### A table of outward shift of the neighbours, defect formation energy and maximum shift of a host atom for point defects in crystals that contain carbon

The table below lists the outward shift of the neighbours, defect formation energy and maximum shift of a host atom of 9 point defects in crystals that contain carbon, and every value in it was calculated with PET-OMAD-S in UPET.

| crystal | crystal structure | defect | mean outward shift of neighbours (Å) | defect formation energy (eV) | max. shift of a host atom (Å) |
|---|---|---|---|---|---|
| TaNbCN | P6_3mc | C-on-N antisite, −0.8% biaxial strain in the (0001) plane, cell of 32 atoms | -0.01 | 1.33 | 0.018 |
| Ta2Nb2CN3 | P3m1 | N-on-C antisite, cell of 32 atoms | 0.02 | -1.34 | 0.019 |
| HfNbCN | R3m | C-on-N antisite, cell of 28 atoms | -0.03 | 1.56 | 0.048 |
| Ta4NbC5 | R-3m | C vacancy (site 1 of 3), cell of 39 atoms | 0.07 | 0.21 | 0.073 |
| V2AlC | P6_3/mmc | C-on-Al antisite, cell of 32 atoms | -0.06 | 4.10 | 0.132 |
| Zr4TiC5 | C2/m | C vacancy (next to 2 Ti and 4 Zr), cell of 29 atoms | 0.11 | 0.80 | 0.169 |
| TaSi3Ge2C2 | Pm | C vacancy (3-fold site), cell of 31 atoms | -0.07 | 1.63 | 0.241 |
| Si5GeSnC5 | P3m1 | Si vacancy (site 2 of 5), cell of 35 atoms | 0.47 | 6.72 | 0.551 |
| GeSn2C | R3m | Sn vacancy (3-fold site), cell of 27 atoms | 0.43 | 2.83 | 0.656 |

Reading down the column, we find that the maximum shift of a host atom is largest for the Sn vacancy in GeSn2C, at 0.656 Å, and smallest for the C-on-N antisite in TaNbCN, at 0.018 Å. As a rule of thumb for this table, a larger maximum shift of a host atom mostly comes with a higher defect formation energy, even if not every pair of crystals follows it. Not every pair follows the trend, however. The C vacancy in Ta4NbC5 has a larger maximum shift of a host atom than the C-on-N antisite in TaNbCN, with 0.073 Å compared with 0.018 Å, but its defect formation energy of 0.21 eV is lower than the 1.33 eV of the C-on-N antisite in TaNbCN.

The defects considered are neutral, and each energy is given for atoms that are exchanged with the pure elements.